## Calculated values for crystals of space group Amm2, density, mean nearest-neighbour distance, band gap and longitudinal speed of sound

This memo covers 10 crystals of space group Amm2. Their density, mean nearest-neighbour distance, band gap and longitudinal speed of sound come from PBE calculations run in VASP and are given in the table that follows.

| crystal | density (g/cm³) | mean nearest-neighbour distance (Å) | band gap (eV) | longitudinal speed of sound (km/s) |
|---|---|---|---|---|
| Li8SiGeO8 | 2.75 | 1.8232 | 4.5 | 7.57 |
| TaNbN2 | 11.67 | 2.2054 | 0.0 | 7.45 |
| Ta2NbCN2 | 11.59 | 2.1166 | 0.0 | 6.63 |
| Al4SbP3 | 2.91 | 2.4232 | 0.4 | 6.56 |
| Ga4SbP3 | 4.45 | 2.4208 | 0.0 | 5.19 |
| YbScSi2 | 5.55 | 2.6547 | 0.0 | 5.06 |
| MgZn3TeS3 | 3.98 | 2.4052 | 1.1 | 4.80 |
| NiPdGe | 9.45 | 2.4218 | 0.0 | 4.76 |
| In4SbP3 | 4.85 | 2.6174 | 0.0 | 4.22 |
| K5PS4Cl2 | 1.83 | 2.6764 | 2.8 | 3.42 |

The highest longitudinal speed of sound in the table belongs to Li8SiGeO8, and the lowest longitudinal speed of sound belongs to K5PS4Cl2. Sorting by longitudinal speed of sound and by mean nearest-neighbour distance gives broadly opposite orders, since crystals with a higher longitudinal speed of sound tend to have a smaller mean nearest-neighbour distance.

Al4SbP3 and MgZn3TeS3 go against this tendency. The longitudinal speed of sound of Al4SbP3 (6.56 km/s) is higher than that of MgZn3TeS3 (4.80 km/s), yet its mean nearest-neighbour distance (2.4232 Å) is larger than the mean nearest-neighbour distance of MgZn3TeS3 (2.4052 Å). Take Al4SbP3 6.56 km/s, Ga4SbP3 5.19 km/s, In4SbP3 4.22 km/s. Here one element steps down its group each time, and the longitudinal speed of sound goes down every time.

Whether all of these crystals can be made is not something these calculations show, and a few exist only on paper.